Calculated minimum optical phonon frequency and elastic constant C44 for crystals that contain lutetium

For 10 crystals that contain lutetium I computed the minimum optical phonon frequency and elastic constant C44 using PET-OMat-S as implemented in UPET. The values are collected below. Unlike the other columns, the mean atomic mass needs no calculation, since the formula fixes it.

| crystal | structure | mean atomic mass (u) | min. optical phonon at Γ (cm⁻¹) | C44 (GPa) |
|---|---|---|---|---|
| Lu2NiSi3 | P-6m2 | 82.1 | 91 | 64.12 |
| LuCo2GeSn | I4mm | 96.8 | 83 | 53.80 |
| LuCo3P2 | P6/mmm | 69.0 | 73 | 68.59 |
| LaLuS3 | P3m1 | 82.0 | 63 | 33.94 |
| LuGa2Pt | P4/mmm | 127.4 | 61 | 43.71 |
| SmLuTe2 | R-3m | 145.1 | 54 | 49.50 |
| Sr2LuIn | Heusler | 116.3 | 54 | 25.09 |
| LiLu4InS8 | F-43m | 77.0 | 48 | 28.71 |
| LuW6Sn6 | P6/mmm | 153.1 | 43 | 49.06 |
| LuZrPt4 | F-43m | 174.4 | -57 | 75.65 |

In this set the elastic constant C44 is lowest for Sr2LuIn (25.09 GPa) and highest for LuZrPt4 (75.65 GPa). I see no clear relation between the elastic constant C44 and the minimum optical phonon frequency in this table.

A negative value in this table of phonon frequencies stands for an imaginary frequency. I take that to mean the structure is not stable in this form.